### Calculated band gaps for crystals of space group Pmn2_1

For 12 crystals of space group Pmn2_1 we have calculated the band gaps with HSE06@PBE, and the runs were done in GPAW. The results are tabulated below. The crystal structures had been relaxed beforehand with rev-vdW-DF2. The mean atomic mass given in the table is simply taken from the formula of each crystal. A caution: some of these crystals exist only on paper, and calculations like these cannot show whether they can be made.

| crystal | band gap (eV) | mean atomic mass (u) |
|---|---|---|
| CdPbTe2 | 1.14 | 143.7 |
| ZnSnTe2 | 0.53 | 109.8 |
| GePbSeS | 0.85 | 97.7 |
| Sn2SeS | 0.98 | 87.1 |
| Sn2PF | 0.82 | 71.8 |
| Ge2IN | 1.23 | 71.5 |
| Ge2PBr | 1.54 | 64.0 |
| SiSnSe2F2 | 1.79 | 57.1 |
| MgPbF4 | 5.78 | 51.2 |
| GeO | 1.81 | 44.3 |
| SrSiS2F2 | 3.52 | 36.3 |
| Al2NCl | 1.48 | 25.9 |

Where the band gap is larger, the mean atomic mass is mostly lower, though not in every case. CdPbTe2 goes against this: its band gap is larger than that of Sn2PF (1.14 eV against 0.82 eV), yet its mean atomic mass is higher (143.7 u against 71.8 u).

Splitting the table, the 4 crystals that contain fluorine average 2.98 eV in band gap, and the rest average 1.20 eV. The largest band gap in the table belongs to MgPbF4 (5.78 eV), and the smallest to ZnSnTe2 (0.53 eV).